# Crystals that contain zinc: band gaps

This page collects calculated band gaps for 8 crystals that contain zinc. The calculations were carried out in SIESTA 5.4.2 at the PBE level. The crystal structures had been relaxed with LDA before these calculations. The mean atomic mass is derived from the formula of each crystal rather than calculated.

| crystal | structure | mean atomic mass (u) | band gap (eV) |
|---|---|---|---|
| CaZnBeGe2 | P4/nmm | 51.95 | 0.000 |
| MgZn5Se6 | P3m1 | 68.75 | 1.853 |
| TiZn6W | P4/mmm | 78.00 | 0.000 |
| ZnPbS2 | R3m | 84.17 | 0.582 |
| MnZnTe2 | Pnnm | 93.88 | 0.000 |
| ZnNiTe2 | R3m | 94.82 | 0.000 |
| ZnTe | zinc blende | 96.49 | 1.768 |
| ZnCdTe2 | R3m | 108.25 | 1.118 |

No clear relation between band gap and mean atomic mass is seen in this table.